The table below lists the formation energy, density and mean nearest-neighbour distance of 12 crystals of space group R3, calculated with r2SCAN in VASP. You do not need a calculation for the mean atomic mass: it is determined by the formula alone. Keep in mind that these results do not show whether every crystal here can actually be made, and some are known only from calculations.

```
crystal      formation energy (eV/atom)  density (g/cm³)  mean nearest-neighbour distance (Å)  mean atomic mass (u)
Y3AlO6                            -3.68             5.13                                 2.03                 38.97
Mg2HfGeO6                         -2.92             6.32                                 1.95                 39.57
Nb3MoO6                           -2.29             6.91                                 2.09                 47.07
Li2TiTeO6                         -2.25             4.82                                 1.92                 28.53
V2MnRuO6                          -2.13             5.79                                 1.96                 35.39
Fe3TeO6                           -1.33             5.78                                 1.99                 39.11
Fe3SO6                            -1.24             4.11                                 1.75                 29.56
Fe3SeO6                           -1.19             5.11                                 1.88                 34.25
TiAl9Ni2Pt3                       -0.69             7.01                                 2.49                 66.22
Co4Se3S5                          -0.32             6.03                                 2.30                 52.75
Ga3AsN2                           -0.29             5.86                                 2.05                 52.02
Ru4Si3C                           -0.22             8.27                                 2.20                 62.57
```

In most cases, the crystals whose mean nearest-neighbour distance is larger are also those whose mean atomic mass is higher. Y3AlO6 and Mg2HfGeO6 go against this tendency. The mean nearest-neighbour distance is 2.03 Å for Y3AlO6 and 1.95 Å for Mg2HfGeO6, so it is larger for Y3AlO6, but the mean atomic mass of Y3AlO6 is lower: 38.97 u compared with 39.57 u. The mean nearest-neighbour distance ranges from 1.75 Å for Fe3SO6 to 2.49 Å for TiAl9Ni2Pt3. Look at the series Fe3SO6 1.75 Å, Fe3SeO6 1.88 Å, Fe3TeO6 1.99 Å. One element goes down its group from left to right, and the mean nearest-neighbour distance increases every time.